# Calculated band gap, density, formation energy and lattice parameter c of crystals of space group R-3c that contain oxygen

Calculations with AM05 in SIESTA 5.4.2 were carried out for 11 crystals of space group R-3c that contain oxygen, and the resulting band gap, density, formation energy and lattice parameter c are tabulated below.

\begin{tabular}{lrrrr}
\hline
crystal & band gap (eV) & density (g/cm³) & formation energy (eV/atom) & c (Å) \\
\hline
AgSbO3 & 0.0 & 7.40 & -0.7605 & 13.63 \\
LiBiO3 & 0.3 & 6.97 & -1.0844 & 14.25 \\
Ga2O3 & 2.4 & 6.28 & -1.8417 & 13.49 \\
TaAgO3 & 1.8 & 9.29 & -2.0418 & 13.75 \\
CaNbO3 & 0.0 & 4.88 & -2.8689 & 13.55 \\
SrNbO3 & 0.0 & 5.82 & -2.9425 & 13.92 \\
ScAlO3 & 4.0 & 4.21 & -3.3354 & 12.46 \\
LaAlO3 & 3.9 & 6.53 & -3.3506 & 13.09 \\
La2O3 & 3.8 & 6.23 & -3.3865 & 15.56 \\
YAlO3 & 5.0 & 5.37 & -3.4591 & 12.64 \\
Sc2O3 & 4.2 & 3.95 & -3.6011 & 14.13 \\
\hline
\end{tabular}

- Of the crystals listed, TaAgO3 has the highest density (9.29 g/cm³), while Sc2O3 has the lowest density (3.95 g/cm³).
- Crystals with a higher formation energy are generally found to have a higher density as well, although the trend is not followed in every case.
- Exceptions do occur. For CaNbO3, a formation energy of −2.8689 eV/atom is found together with a density of 4.88 g/cm³, and for LaAlO3, a formation energy of −3.3506 eV/atom together with a density of 6.53 g/cm³. Thus CaNbO3 has the higher formation energy, but its density is lower.
- For ScAlO3 4.21 g/cm³, YAlO3 5.37 g/cm³, LaAlO3 6.53 g/cm³, the density is seen to rise with each step down the group of the element that is varied.
- The crystals ScAlO3 and LaAlO3 have nearly the same formation energy (−3.3354 eV/atom and −3.3506 eV/atom), yet their values of density differ clearly: 4.21 g/cm³ against 6.53 g/cm³.